### Computed densities of states near the Fermi level of crystals of space group I4/mmm

Collected below are the densities of states near the Fermi level of 7 crystals of space group I4/mmm, obtained from optB88-vdW calculations carried out with CP2K 2026.2. The structures used here are those obtained from a preceding relaxation with PBE. The column for mean atomic mass stands apart from the others, being derived from the formula rather than calculated.

```
crystal,mean atomic mass (u),DOS within 0.2 eV of the Fermi level (states/eV per atom)
MoSi2,50.7,0.08
Hf3TiN4,79.9,0.36
AlGa2,55.5,0.38
AlIn2,85.5,0.47
CaPd2Ge2,79.6,0.54
AlSn2,88.1,0.58
AlPb2,147.1,0.59
```

Crystals with a higher density of states near the Fermi level tend to have a higher mean atomic mass as well. Counter to this trend, the density of states near the Fermi level of AlGa2 (0.38 states/eV per atom) is higher than that of Hf3TiN4 (0.36 states/eV per atom), and yet the mean atomic mass of AlGa2 (55.5 u) is lower than that of Hf3TiN4 (79.9 u). The crystals AlSn2 and AlPb2 have nearly the same density of states near the Fermi level (0.58 states/eV per atom and 0.59 states/eV per atom), yet they differ clearly in mean atomic mass, with 88.1 u and 147.1 u.